For 12 oxygen vacancies, the gap between filled and empty levels, defect formation energy and maximum shift of a host atom were calculated with PBE, using VASP 6.6.1, and are listed below.

```
crystal,crystal structure,defect,gap between filled and empty levels (eV),defect formation energy (eV),max. shift of a host atom (Å)
MgH4Cl2O2,C2/m,"O vacancy, cell of 35 atoms",5.399,3.50,0.66
SiO2,P4_2/mnm,"O vacancy, −3.6% biaxial strain in the (001) plane, cell of 23 atoms",3.553,2.28,0.15
Mg2SiGeO6,Cm,"O vacancy (next to 2 Ge, 1 Mg and 1 Si), cell of 29 atoms",3.192,3.87,1.12
Sc2AlInO6,R3,"O vacancy (site 1 of 2), cell of 39 atoms",2.343,4.49,0.51
Na2NbSbO6,R3,"O vacancy (3-fold site), cell of 39 atoms",1.824,3.64,0.53
Li4TiO4,Cmcm,"O vacancy (site 2 of 2), cell of 35 atoms",1.550,6.24,0.17
MgZnO2,R-3m,"O vacancy (next to 6 Zn), cell of 31 atoms",1.400,4.02,0.48
GeSnO4,Pnc2,"O vacancy (next to 1 Ge and 2 Sn), cell of 23 atoms",1.173,3.52,0.39
Mg2Zn3O5,R3m,"O vacancy (site 2 of 5), cell of 29 atoms",0.874,5.32,0.28
Mg2Zn3CdO6,P3m1,"O vacancy (site 4 of 6), cell of 35 atoms",0.737,3.78,0.31
MgZn3Cd2O6,P3m1,"O vacancy (site 2 of 6), cell of 35 atoms",0.683,3.25,0.48
NbVO5,Cm,"O vacancy (next to 1 Nb and 2 V), cell of 27 atoms",0.069,2.29,2.57
```

The defect formation energy and the maximum shift of a host atom appear unrelated in these data.

The defects are neutral, and their energies are for atoms exchanged with the pure elements.